# Crystals that contain mercury: calculated band gap, formation energy and volume per atom

Below are calculated values of the band gap, formation energy and volume per atom for 8 crystals that contain mercury. The method is PBE+D3(BJ), and the program is SIESTA. The mean atomic mass is not a result of the calculations. It follows from the formula.

```
crystal,structure,band gap (eV),mean atomic mass (u),formation energy (eV/atom),volume per atom (Å³)
Hg8Te6SeS,Amm2,0.0,155.1,-0.1689,32.15
Hg6Te4SeS,C222,0.0,152.1,-0.1796,32.64
ZnHg5S6,Pm,0.0,105.1,-0.4342,24.86
CsHgSb,P6_3/mmc,0.0,151.8,-0.4424,38.62
Cd2HgSeS2,P3m1,0.2,94.8,-0.5427,26.74
ZnIn4HgS8,F-43m,1.0,70.1,-0.7874,22.56
Zn5Cd2HgS8,Pm,1.5,63.0,-0.8302,21.36
Hg6Si2O7,C2/m,0.7,91.4,-1.2764,16.49
```

At the top of the range in volume per atom stands CsHgSb, with 38.62 Å³. At the bottom stands Hg6Si2O7, with 16.49 Å³. In most cases, a higher mean atomic mass goes with a larger volume per atom. Hg8Te6SeS does not fit the pattern when set beside CsHgSb. Its mean atomic mass is higher (155.1 u against 151.8 u). Its volume per atom is smaller (32.15 Å³ against 38.62 Å³). The 3 crystals that contain zinc have a mean volume per atom of 22.93 Å³. For the others, the mean is 29.33 Å³.